### The effective electron mass and band gap of crystals of space group I4_1/a

The table below lists the effective electron mass and band gap of 9 crystals of space group I4_1/a, as calculated with PBEsol in VASP 6.6.1.

| crystal | electron mass (mₑ) | band gap (eV) |
|---|---|---|
| Li4HN | 0.47 | 1.92 |
| CaTeO4 | 0.41 | 2.04 |
| LuSbO4 | 0.33 | 2.19 |
| Li4NF | 0.49 | 2.22 |
| WPbO4 | 0.97 | 3.07 |
| CaSeO4 | 0.54 | 3.39 |
| Na2Si2O5 | 0.51 | 4.06 |
| Li2Si2O5 | 0.67 | 4.34 |
| CaSO4 | 1.14 | 6.09 |

The largest band gap in the table belongs to CaSO4, at 6.09 eV, and the smallest to Li4HN, at 1.92 eV. By and large, effective electron mass and band gap rise together in this table, with a larger effective electron mass usually meaning a larger band gap. An exception is Li4HN: its effective electron mass is larger than that of LuSbO4 (0.47 mₑ against 0.33 mₑ), yet its band gap is smaller (1.92 eV against 2.19 eV). In the series CaSO4 6.09 eV, CaSeO4 3.39 eV, CaTeO4 2.04 eV, only one element changes, moving down its group, and the band gap falls at each step.

As a rule, band gaps from PBEsol fall below the measured values.